Values of mean nearest-neighbour distance and surface energy for 8 films with (010) faces follow. They were calculated with MACE-MPA-0 in MACE 0.3.16.

```
crystal           crystal structure    film  mean nearest-neighbour distance (Å)  surface energy (J/m²)
LaBO3(010)                   P2_1/m  10.3 Å                                 1.58                  1.101
Ta2O5(010)                     Cmmm  12.9 Å                                 1.94                  0.693
Zr2HfN3(010)                   Pmmn   9.2 Å                                 2.21                  1.383
Ni3Pd2PtSi3(010)               Amm2   5.2 Å                                 2.34                  1.647
Al3InAs4(010)                    Cm  10.2 Å                                 2.48                  0.576
TiNbMo2(010)                   Imm2   6.6 Å                                 2.69                  2.419
NbW(010)                       Cmme   6.9 Å                                 2.74                  2.652
TaW(010)                       Cmmm  11.6 Å                                 2.77                  2.786
```

The mean nearest-neighbour distance is largest for TaW(010) (2.77 Å) and smallest for LaBO3(010) (1.58 Å). Crystals with a larger mean nearest-neighbour distance mostly have a higher surface energy. The trend does not hold for Al3InAs4(010) and LaBO3(010). Al3InAs4(010) has the larger mean nearest-neighbour distance, 2.48 Å against 1.58 Å, but its surface energy is lower, 0.576 J/m² against 1.101 J/m².